Below are density and volume per atom for 15 crystals that contain bismuth. The values come from r2SCAN calculations run in VASP. Mean atomic mass is a property of the formula, not a result of these runs.

| crystal | structure | mean atomic mass (u) | density (g/cm³) | volume per atom (Å³) |
|---|---|---|---|---|
| Na2WBiO6 | Fm-3m | 53.48 | 6.468 | 13.7 |
| BiS2N | R-3m | 71.78 | 6.665 | 17.9 |
| BiClO | P4/nmm | 86.81 | 7.539 | 19.1 |
| BiSe3 | Cu3Au type | 111.47 | 7.904 | 23.4 |
| BiSe2 | P6_3/mmc | 122.31 | 7.115 | 28.5 |
| InBBi2 | P-4m2 | 135.90 | 7.754 | 29.1 |
| BiTe3 | Cu3Au type | 147.94 | 8.319 | 29.5 |
| BiTe | CsCl type | 168.29 | 9.392 | 29.8 |
| ScBi2 | cubic Laves | 154.31 | 8.327 | 30.8 |
| Al2BiSb | P-4m2 | 96.18 | 5.187 | 30.8 |
| BiTe | R-3m | 168.29 | 8.384 | 33.3 |
| In4Bi3P | I-42m | 139.65 | 6.653 | 34.9 |
| In3BiSb2 | P3m1 | 132.83 | 6.068 | 36.4 |
| RuBi3 | ReO3 type | 182.00 | 8.066 | 37.5 |
| LuBi | zinc blende | 191.97 | 7.680 | 41.5 |

As a rule, where the density is higher, the mean atomic mass is higher too. BiClO and In3BiSb2 go against this. BiClO has the higher density (7.539 g/cm³ against 6.068 g/cm³), yet its mean atomic mass is lower: 86.81 u against 132.83 u. The heavier atoms of In3BiSb2 would raise its density, but they take up more room: 36.4 Å³ per atom, versus 19.1 Å³ for BiClO. Since density is mean atomic mass over volume per atom, this is what makes In3BiSb2 the less dense crystal. Compare BiClO (density 7.539 g/cm³, mean atomic mass 86.81 u) with LuBi (density 7.680 g/cm³, mean atomic mass 191.97 u). Close in the first, clearly apart in the second. 9.392 g/cm³ for BiTe (CsCl type) is the highest density listed. The lowest is 5.187 g/cm³, for Al2BiSb. Split the table into the 3 crystals that contain tellurium and the rest. The mean density is 8.698 g/cm³ in the first group and 7.119 g/cm³ in the second.